**Computed width of the top valence band and shortest interatomic distance for crystals with the wurtzite structure**

For 12 crystals with the wurtzite structure I have computed the width of the top valence band and shortest interatomic distance with r2SCAN, using the unnamed plane-wave code. The results are collected in the table below.

```
crystal  top valence band width (eV)  shortest distance (Å)
CdSe                             1.7                   2.65
MgSe                             1.4                   2.57
InP                              2.4                   2.56
CdS                              1.7                   2.54
SiGe                             3.6                   2.40
ZnS                              2.2                   2.33
ZnO                              1.8                   1.97
BP                               5.1                   1.96
GaN                              2.9                   1.95
AlN                              2.4                   1.89
SiC                              4.0                   1.88
BeO                              2.5                   1.64
```

No crystal in the table exceeds BP in width of the top valence band (5.1 eV), and none falls below MgSe (1.4 eV). On the whole, crystals with a larger width of the top valence band have a smaller shortest interatomic distance, although there are exceptions. Consider BP and BeO. The width of the top valence band is 5.1 eV for BP and 2.5 eV for BeO, so BP has the larger width of the top valence band. Its shortest interatomic distance, however, is larger: 1.96 Å, as against 1.64 Å.